Logged here are 6 crystals of space group P-42m with their elastic constant C12, density, elastic constant C13 and lattice parameter a, computed at the PBEsol level using GPAW.

| crystal | C12 (GPa) | density (g/cm³) | C13 (GPa) | a (Å) |
|---|---|---|---|---|
| Li2HgI4 | 8.55 | 4.81 | 11.2 | 6.3409 |
| Hg4TeSe2S | 45.30 | 7.89 | 45.4 | 6.1861 |
| Cd4TeSe2S | 45.66 | 5.59 | 45.8 | 6.1069 |
| ZnIn2S4 | 34.66 | 4.31 | 34.7 | 5.5171 |
| ZnIn2Se4 | 30.83 | 5.49 | 31.1 | 5.7333 |
| Ga5CuS8 | 44.88 | 3.89 | 33.4 | 5.1929 |

Where the elastic constant C12 is higher, the elastic constant C13 is mostly higher as well, though not in every case. It does not hold for Ga5CuS8 against ZnIn2S4: elastic constant C12 44.88 GPa against 34.66 GPa, but elastic constant C13 33.4 GPa against 34.7 GPa, so the elastic constant C13 of Ga5CuS8 is lower. The elastic constant C13 is highest for Cd4TeSe2S (45.8 GPa) and lowest for Li2HgI4 (11.2 GPa). Taking only the 3 crystals that contain selenium gives a mean elastic constant C13 of 40.8 GPa. The rest of the table gives 26.4 GPa.